**Sheets that contain tungsten: minimum direct gap, electron affinity and ionisation energy**

The table below has 10 sheets that contain tungsten in it. The columns are minimum direct gap, electron affinity and ionisation energy. None of it is measured. It all comes from PBEsol runs in VASP 6.6.1.

```
crystal  minimum direct gap (eV)  electron affinity (eV)  ionisation energy (eV)
ZnWO4                      3.725                   4.109                    7.65
WMoO4                      1.777                   5.376                    6.54
W2MoO6                     1.733                   5.251                    6.48
W3MoO8                     1.859                   5.182                    6.46
WO2                        1.941                   4.959                    6.39
W3MoS8                     1.853                   3.913                    5.77
NbReWS6                    1.447                   4.333                    5.75
W2MoTe6                    1.182                   3.632                    4.81
W3MoTe8                    1.187                   3.614                    4.80
WTeO                       0.713                   3.317                    3.84
```

Put the electron affinity next to the ionisation energy. Mostly, when one goes up, so does the other. But look at W3MoO8 and ZnWO4. W3MoO8 has the larger electron affinity, 5.182 eV against 4.109 eV. Yet its ionisation energy is lower: 6.46 eV against 7.65 eV. For the ionisation energy, the two ends are ZnWO4 at 7.65 eV and WTeO at 3.84 eV.